# Crystals of three elements: calculated band gaps

For 14 crystals of three elements, the band gaps were calculated with GLLB-SC using GPAW, and the results are collected in the following table. The crystal structures used here had been relaxed beforehand with r2SCAN+rVV10. The column for the mean atomic mass requires no calculation, as its values are determined by the chemical formula alone.

| crystal | structure | band gap (eV) | mean atomic mass (u) |
|---|---|---|---|
| SiHCl2 | P2_1/c | 7.38 | 25.00 |
| Hg2MoO4 | C2/c | 2.58 | 80.16 |
| Ge2TeSe | P2_1/m | 0.96 | 87.96 |
| IrTe6I3 | R-3c | 1.44 | 133.85 |
| MgBeC4 | Cmmm | 3.67 | 13.56 |
| Pb2TeSe | Pmn2_1 | 1.09 | 155.24 |
| SnPS3 | R-3 | 2.52 | 49.17 |
| Pb2SeS | P4mm | 0.84 | 131.36 |
| GaBN2 | Aem2 | 4.41 | 27.14 |
| Ge2SeS | Pmc2_1 | 1.70 | 64.07 |
| Mo4TeS7 | R3m | 1.44 | 61.32 |
| Sn2TeSe | Pmn2_1 | 0.87 | 111.00 |
| ZnSnO2 | P4mm | 2.80 | 54.02 |
| Ge4Te3S | Pm | 0.33 | 88.17 |

The mean atomic mass and the band gap broadly move in opposite directions. Where the mean atomic mass is higher, the band gap is usually smaller. The trend does not hold for every pair. For Pb2TeSe the mean atomic mass is 155.24 u, higher than the 88.17 u of Ge4Te3S, but the band gap of Pb2TeSe is 1.09 eV, which is larger than the 0.33 eV found for Ge4Te3S. Likewise, IrTe6I3 does not follow the tendency when set beside Ge2TeSe. Its mean atomic mass of 133.85 u is higher than the 87.96 u of Ge2TeSe, while its band gap, at 1.44 eV, is larger than the 0.96 eV of Ge2TeSe. The 6 crystals that contain tellurium have a mean band gap of 1.02 eV, while the mean for the remaining crystals is 3.24 eV. Among all entries, the largest band gap is found for SiHCl2 and the smallest band gap for Ge4Te3S, with values of 7.38 eV and 0.33 eV respectively.